## Arsenic-doped crystals: maximum gap near the Fermi level and distance to the site's neighbours

The table lists the maximum gap near the Fermi level and distance to the site's neighbours of 13 arsenic-doped crystals, calculated with PBEsol in VASP 6.6.1.

```
crystal     crystal structure                                                                defect  max. gap near the Fermi level (eV)  mean distance to neighbours (Å)
CsLaS2                   R-3m                                            As-doped, cell of 28 atoms                                 1.5                            3.025
Na2MgSe2                 Ibam                                            As-doped, cell of 30 atoms                                 1.3                            2.951
Cd2SeS                    R3m  As-doped, +0.5% biaxial strain in the (0001) plane, cell of 28 atoms                                 0.5                            2.583
WSe2                        –                                     As-doped, sheet, cell of 36 atoms                                 1.6                            2.558
Cu2ZnSnSe4              I-42m                                            As-doped, cell of 40 atoms                                 0.3                            2.548
ZnCdSe2                  P3m1                                            As-doped, cell of 36 atoms                                 0.4                            2.511
GaAlP2                    R3m  As-doped, +4.5% biaxial strain in the (0001) plane, cell of 28 atoms                                 0.8                            2.488
Al2TeSe                     –                                     As-doped, sheet, cell of 36 atoms                                 1.2                            2.455
Zn3SeS2                C222_1                                            As-doped, cell of 24 atoms                                 1.1                            2.393
Zn2TeSe                   R3m                                            As-doped, cell of 28 atoms                                 0.7                            2.390
ZnS                    P6_3mc                                            As-doped, cell of 48 atoms                                 1.6                            2.381
Zn3Al2S6                   R3                                            As-doped, cell of 33 atoms                                 1.3                            2.338
Si4SnC5                 I-4m2                                            As-doped, cell of 50 atoms                                 0.9                            2.249
```

The distance to the site's neighbours and the maximum gap near the Fermi level show no clear relation in this table. As-doped Zn2TeSe and As-doped ZnS have nearly the same distance to the site's neighbours (2.390 Å and 2.381 Å) but clearly different maximum gaps near the Fermi level (0.7 eV and 1.6 eV).